Calculated with LAK in VASP 6.6.1, the electron affinity and ionisation energy of 8 films that contain hafnium are collected in the table below. The crystal structures were relaxed beforehand with PBEsol.

```
crystal	crystal structure	film	electron affinity (eV)	ionisation energy (eV)
HfTiO4(010)	Pc	5.3 Å	4.14	8.436
HfSnO4(010)	Cmmm	13.6 Å	5.21	7.720
ZrHfO4(010)	P2_1/m	7.1 Å	2.08	6.166
HfO2(100)	P4_2/nmc	7.1 Å	1.82	6.141
ZrHfSe4(100)	I-4m2	10.5 Å	5.11	6.030
Hf2SeO3(100)	–	10 Å, Se at the surface	4.65	5.952
RbHfAgTe3(010)	P2_1/m	12.5 Å	3.55	4.788
HfWO4(100)	P2_1	9.8 Å	4.23	4.712
```

No clear link between the electron affinity and the ionisation energy appears in these data. HfTiO4(010) has the highest ionisation energy, 8.436 eV, while HfWO4(100) has the lowest, 4.712 eV. HfSnO4(010) and ZrHfSe4(100) match closely in electron affinity (5.21 eV, 5.11 eV) yet not in ionisation energy (7.720 eV, 6.030 eV).